## Computed minimum direct gaps of crystals of four elements

This file holds minimum direct gaps for 11 crystals of four elements. The values come from r2SCAN calculations run in VASP. The crystal structures were relaxed with rev-vdW-DF2 before these calculations. The mean atomic mass is not a calculated result. It follows from the formula.

```
crystal           minimum direct gap (eV)  mean atomic mass (u)
Mg2CdGeO4 (P4mm)                     1.46                 37.21
MgZnSnO3 (P4mm)                      1.96                 42.73
Mg2CdSnO4 (P4mm)                     1.47                 42.97
Mg2CdPbO4 (P4mm)                     1.38                 54.03
ZnCdSeS (P-6m2)                      1.64                 72.21
Ba2TaBiO6 (Pmm2)                     2.63                 76.06
ZnSnPb2O4 (I4mm)                     1.45                 82.81
GeSb2Te2S2 (R3m)                     0.82                 90.78
W2Mo2Te7S (Pm)                       0.86                123.74
Ge2BiSbTe5 (R3m)                     0.32                123.78
GeBiSbTe4 (Pm)                       0.29                130.54
```

The minimum direct gap is largest for Ba2TaBiO6 and smallest for GeBiSbTe4. The values are 2.63 eV and 0.29 eV. The table shows a trend. Where the minimum direct gap is larger, the mean atomic mass is mostly lower.

The trend does not hold for Ba2TaBiO6 and Mg2CdGeO4. Minimum direct gap: 2.63 eV for Ba2TaBiO6, 1.46 eV for Mg2CdGeO4. Mean atomic mass: 76.06 u for Ba2TaBiO6, 37.21 u for Mg2CdGeO4. So Ba2TaBiO6 has the larger minimum direct gap, but its mean atomic mass is higher. 4 crystals in the table contain tellurium. Their mean minimum direct gap is 0.57 eV, against 1.71 eV for the rest. Going down the group for one element, the minimum direct gap changes direction along the way: Mg2CdGeO4 1.46 eV, Mg2CdSnO4 1.47 eV, Mg2CdPbO4 1.38 eV.